### Computed lattice parameter a and maximum zone-centre phonon frequency without LO shift across crystals of space group P-4m2 that contain carbon

Using VASP 6.6.1 and PBEsol, we calculated the lattice parameter a and maximum zone-centre phonon frequency without LO shift of 12 crystals of space group P-4m2 that contain carbon, and the table that follows lists them for each crystal.

<table>
<tr><th>crystal</th><th>a (Å)</th><th>max. phonon at Γ, no LO shift (cm⁻¹)</th></tr>
<tr><td>Al2CO</td><td>3.29</td><td>796.8</td></tr>
<tr><td>HfSiC2</td><td>3.29</td><td>747.0</td></tr>
<tr><td>Si5C3</td><td>3.18</td><td>773.1</td></tr>
<tr><td>NbSiC2</td><td>3.19</td><td>704.5</td></tr>
<tr><td>TiSi3C4</td><td>3.13</td><td>851.8</td></tr>
<tr><td>NbSnC2</td><td>3.49</td><td>620.4</td></tr>
<tr><td>SiSnC2</td><td>3.30</td><td>706.0</td></tr>
<tr><td>SiC3</td><td>2.78</td><td>1050.8</td></tr>
<tr><td>HfTaC2</td><td>3.45</td><td>734.2</td></tr>
<tr><td>WSiC2</td><td>3.13</td><td>720.2</td></tr>
<tr><td>ZrSnC2</td><td>3.58</td><td>651.0</td></tr>
<tr><td>Si2GeC</td><td>3.41</td><td>622.5</td></tr>
</table>

- Of all the crystals here, SiC3 has the highest maximum zone-centre phonon frequency without LO shift (1050.8 cm⁻¹), while NbSnC2 has the lowest (620.4 cm⁻¹).
- As a rule, though not without exceptions, the crystals whose maximum zone-centre phonon frequency without LO shift is higher are those whose lattice parameter a is smaller.
- You can see an exception in Al2CO and WSiC2: Al2CO has the higher maximum zone-centre phonon frequency without LO shift of the two, 796.8 cm⁻¹ compared with 720.2 cm⁻¹, and still its lattice parameter a (3.29 Å) is larger than that of WSiC2 (3.13 Å).
- If we split the table into the 3 crystals that contain tin and the remaining ones, the mean maximum zone-centre phonon frequency without LO shift is 659.1 cm⁻¹ for the first group and 777.9 cm⁻¹ for the second.